What follows is a table of 8 films that contain cadmium. For each, the mean nearest-neighbour distance, ionisation energy, electron affinity and surface energy come from calculations with PBEsol, carried out in Quantum ESPRESSO.

```
crystal,crystal structure,film,mean nearest-neighbour distance (Å),ionisation energy (eV),electron affinity (eV),surface energy (J/m²)
ZnCdSe2(11-20),R3m,6.2 Å,2.4511,5.650,4.008,0.366
In2CdSe4(101),I-42m,15.5 Å,2.5647,5.701,4.872,0.484
Cd3HgTe3Se(11-20),R3m,11.3 Å,2.7205,5.207,4.247,0.235
La2CdSnO6(001),P2_1/c,9.0 Å,2.1260,5.570,3.656,0.903
CdGeO3(11-20),R-3c,5.3 Å,1.9205,6.300,5.023,0.698
Cd2SnO4(010),Pbam,14.9 Å,2.1124,5.923,5.385,0.957
Zn4CdSe5(100),I-4m2,8.1 Å,2.4185,5.625,3.981,0.382
CdS(10-10),wurtzite,14.3 Å,2.4841,5.931,4.622,0.391
```

- There is a general tendency in the table for a larger electron affinity to go along with a higher ionisation energy.
- Compare Cd3HgTe3Se(11-20) and Zn4CdSe5(100): the electron affinity is larger for Cd3HgTe3Se(11-20) (4.247 eV, against 3.981 eV), while the ionisation energy is lower (5.207 eV, against 5.625 eV).
- The largest electron affinity belongs to Cd2SnO4(010) (5.385 eV), while La2CdSnO6(001) has the smallest (3.656 eV).